The table lists the defect formation energy and maximum gap near the Fermi level of 12 point defects in crystals that contain oxygen, calculated with PBEsol in VASP 6.6.1.

| crystal | crystal structure | defect | defect formation energy (eV) | max. gap near the Fermi level (eV) |
|---|---|---|---|---|
| HfO2 | P4_2/nmc | Hf interstitial, cell of 49 atoms | 14.981 | 2.67 |
| Ba2ZnWO6 | Fm-3m | Zn-on-W antisite, cell of 40 atoms | 10.415 | 2.73 |
| Sn2SO3 | R-3m | Sn vacancy (6-fold site), cell of 23 atoms | 9.834 | 1.84 |
| BaSn2PbO6 | Amm2 | Sn vacancy, cell of 29 atoms | 7.127 | 1.19 |
| Hf3TiO8 | P-43m | O vacancy (4-fold site), cell of 23 atoms | 5.845 | 2.47 |
| NbAlPb2O6 | P4/mmm | Pb vacancy, cell of 29 atoms | 4.154 | 1.15 |
| MgAl2O4 | Imma | Mg-on-Al antisite (4-fold site), cell of 28 atoms | 3.613 | 4.82 |
| Al3GaO6 | R3 | Ga-on-Al antisite (site 2 of 3), cell of 40 atoms | 3.055 | 4.68 |
| Sr2ZrHfO6 | C2/m | Li interstitial, cell of 31 atoms | 2.196 | 3.91 |
| AlAgO2 | P6_3/mmc | Al-on-Ag antisite, cell of 32 atoms | −1.022 | 0.88 |
| MgZn5O6 | P3m1 | Mg-on-Zn antisite (site 1 of 5), cell of 36 atoms | −2.454 | 1.02 |
| MgZnO2 | R-3m | Mg-on-Zn antisite, +2.4% biaxial strain in the (0001) plane, cell of 28 atoms | −2.861 | 2.50 |

No clear relation between maximum gap near the Fermi level and defect formation energy is apparent in this table. The O vacancy in Hf3TiO8 and the Mg-on-Zn antisite in MgZnO2 have nearly the same maximum gap near the Fermi level (2.47 eV and 2.50 eV), but their defect formation energy differs clearly: 5.845 eV against −2.861 eV. With 4.82 eV, the Mg-on-Al antisite in MgAl2O4 shows the largest maximum gap near the Fermi level of the crystals listed, whereas the Al-on-Ag antisite in AlAgO2 shows the smallest maximum gap near the Fermi level, 0.88 eV.